**Calculated band gap, mean nearest-neighbour distance and ionisation energy of films with (110) faces that contain sulfur**

We report the band gap, mean nearest-neighbour distance and ionisation energy of 18 films with (110) faces that contain sulfur, calculated at the PBEsol level with Quantum ESPRESSO 7.5.

```
crystal        crystal structure                     film  band gap (eV)  mean nearest-neighbour distance (Å)  ionisation energy (eV)
ZnS(110)             zinc blende                    5.7 Å           2.30                                2.267                   5.995
Zn3SO2(110)               Cmc2_1                    5.1 Å           2.07                                1.966                   6.318
CdZnS2(110)                I-42d                    6.0 Å           2.03                                2.315                   5.950
CsKS(110)           half-Heusler                   10.9 Å           1.80                                3.189                   3.195
MgS(110)               rock salt                   11.0 Å           1.76                                2.493                   5.116
PbS(110)               rock salt                    4.2 Å           1.73                                2.699                   4.841
CdS(110)             zinc blende                    6.2 Å           1.72                                2.473                   5.861
BaS(110)               rock salt                   11.2 Å           1.58                                3.069                   3.748
Ba2MgSO6(110)              Fm-3m                    5.5 Å           1.44                                1.923                   4.755
Ba3Ca2S5(110)                  –  11 Å, Ca at the surface           1.39                                2.938                   4.532
Pb3SeS2(110)              I4/mmm                    9.0 Å           0.80                                2.882                   4.420
Pb5TeS4(110)                I4/m                    6.7 Å           0.78                                2.736                   4.247
Ba3Pb2S5(110)                  –  11 Å, Pb at the surface           0.62                                2.970                   5.246
Cu4SO(110)                 P-43m                    6.4 Å           0.62                                1.923                   5.266
PtSnS4(110)                 Imma                   10.2 Å           0.59                                2.369                   5.839
Hg2SeS(110)                    –    9 Å, S at the surface           0.54                                2.522                   5.506
Zn2SO(110)                P4/mmm                    7.1 Å           0.45                                2.180                   5.198
HgS(110)                       –   12 Å, S at the surface           0.38                                2.486                   5.506
```

The tabulated values show no consistent link between band gap and ionisation energy. A mean band gap of 1.71 eV is found for the 4 crystals that contain zinc. The remaining crystals average 1.12 eV.